Below are the degree of spin polarisation near the Fermi level, net spin moment per atom and Fermi velocity of 6 crystals of space group Pmm2, as calculated using PBEsol in CP2K 2026.2.

| crystal | degree of spin polarisation (%) | net moment per atom (μB) | mean Fermi velocity (×10⁵ m/s) |
|---|---|---|---|
| CoRu3 | 1 | 0.1 | 3.833 |
| Fe2NiPt | 56 | 1.6 | 3.029 |
| CoCu2Ag | 62 | 0.4 | 2.927 |
| KVTeO | 64 | 0.6 | 4.241 |
| KVSO | 100 | 0.5 | 2.584 |
| KVSeO | 98 | 0.5 | 2.772 |

For Fermi velocity, the extremes are KVTeO at 4.241 ×10⁵ m/s and KVSO at 2.584 ×10⁵ m/s, the former being the highest and the latter the lowest in the table. A higher degree of spin polarisation near the Fermi level tends to go with a lower Fermi velocity, although not in every case. This does not hold for every pair. KVTeO has the higher degree of spin polarisation near the Fermi level (64 % against 56 % for Fe2NiPt), yet its Fermi velocity is higher: 4.241 ×10⁵ m/s against 3.029 ×10⁵ m/s. Where a single element is exchanged for its heavier group neighbour, the Fermi velocity goes up at each step (KVSO 2.584 ×10⁵ m/s, KVSeO 2.772 ×10⁵ m/s, KVTeO 4.241 ×10⁵ m/s).